Table of minimum direct gap, ionisation energy and electron affinity for sheets that contain selenium

This table covers 15 sheets that contain selenium. For each one it gives the minimum direct gap, ionisation energy and electron affinity. We calculated these with HSE06, using VASP 6.6.1. The crystal structures were relaxed with PBE+D3(BJ) before these calculations.

| crystal | form | minimum direct gap (eV) | ionisation energy (eV) | electron affinity (eV) |
|---|---|---|---|---|
| BiSb3Te5Se | 2 layers | 0.6 | 4.881 | 4.28 |
| BiSb3Te2Se4 | 2 layers | 0.8 | 5.429 | 4.60 |
| ZrHfSe4 | single layer | 1.1 | 5.991 | 4.93 |
| LiHf2CuSe5 | single layer | 1.2 | 5.174 | 4.01 |
| Sb2Se3 | 2 layers | 1.4 | 5.324 | 4.10 |
| SnSe2 | 5 layers | 1.5 | 6.339 | 5.21 |
| Sn2SeS3 | 4 layers | 1.6 | 6.859 | 5.35 |
| TiSe2 | parallel, Se over Se | 1.6 | 6.488 | 5.36 |
| PtSe2 | parallel, Se over Pt | 1.7 | 5.661 | 4.42 |
| Bi2Se3 | single layer | 1.8 | 6.373 | 4.87 |
| ZrSe2 | single layer | 1.9 | 6.026 | 4.97 |
| InSe | 4 layers | 2.1 | 5.862 | 3.88 |
| WSe2 | single layer | 2.1 | 5.460 | 3.31 |
| MoSe2 | turned 180°, Se over Se | 2.1 | 5.732 | 3.74 |
| P2Se3 | 2 layers | 2.6 | 5.833 | 3.41 |

The electron affinity and the ionisation energy tend to rise together. A crystal with a larger electron affinity usually has a higher ionisation energy too. BiSb3Te5Se and P2Se3 go against this trend. The electron affinity of BiSb3Te5Se is larger (4.28 eV against 3.41 eV). But its ionisation energy is lower (4.881 eV against 5.833 eV). Of all the crystals, TiSe2 has the largest electron affinity (5.36 eV). WSe2 has the smallest electron affinity (3.31 eV).